Crystals of two elements: volume per atom, minimum direct gap and density

We report here the volume per atom, minimum direct gap and density of 8 crystals of two elements. Each value comes from a PBE+SOC calculation run in the unnamed plane-wave code.

```
crystal,structure,volume per atom (Å³),minimum direct gap (eV),density (g/cm³)
AlN,wurtzite,10.6,4.03,3.20
TlCl,rock salt,34.5,2.30,5.76
TlBr,rock salt,38.5,2.01,6.14
TlI,rock salt,44.7,1.79,6.16
CsAu,CsCl type,41.6,1.41,6.59
RbAu,CsCl type,36.8,1.38,6.37
RuAs2,Pnnm,17.2,0.78,8.09
SnO2,P4_2/mnm,12.6,0.69,6.63
```

When the crystals are compared pairwise, the one with the higher density mostly has the smaller minimum direct gap. Not every pair follows the rule. For CsAu the density is 6.59 g/cm³ and for RbAu it is 6.37 g/cm³, yet the minimum direct gap of CsAu (1.41 eV) is larger than that of RbAu (1.38 eV).

Of all entries, SnO2 shows the smallest minimum direct gap, 0.69 eV, and AlN the largest, 4.03 eV. For TlCl 2.30 eV, TlBr 2.01 eV, TlI 1.79 eV, where a single element is exchanged for heavier members of its group, each step lowers the minimum direct gap.